**Formation energy and mean nearest-neighbour distance for a set of crystals that contain sodium**

We calculated formation energy and mean nearest-neighbour distance for 13 crystals that contain sodium. The method was PET-MAD-S 1.6, and the program was UPET 0.3.1.

| crystal | structure | formation energy (eV/atom) | mean nearest-neighbour distance (Å) |
|---|---|---|---|
| NaAlF4 | Cmcm | -3.6296 | 1.88 |
| Na3AgF4 | Pm-3m | -2.4845 | 2.37 |
| NaLiICl | P4/mmm | -1.7619 | 2.87 |
| Na3I2Cl | P-3m1 | -1.7487 | 3.04 |
| CsNaTe | P4/nmm | -1.2583 | 3.41 |
| Na2LiS3 | Amm2 | -1.0079 | 2.46 |
| NaAg3I4 | P-43m | -0.6877 | 2.88 |
| KNaHgTe2 | P-4m2 | -0.5863 | 3.09 |
| NaIn3Sb2Te2 | P-4m2 | -0.4913 | 2.85 |
| Na2LiAs3S6 | P2/m | -0.4773 | 2.52 |
| Na4Ag2SbAs | Amm2 | -0.4578 | 2.84 |
| NaTlTe2 | I-4m2 | -0.3866 | 3.19 |
| Na7Pt4Sb | R3 | -0.1218 | 2.74 |

Between the mean nearest-neighbour distance and the formation energy, this table shows no clear connection. The mean nearest-neighbour distance ranges from 1.88 Å for NaAlF4 to 3.41 Å for CsNaTe.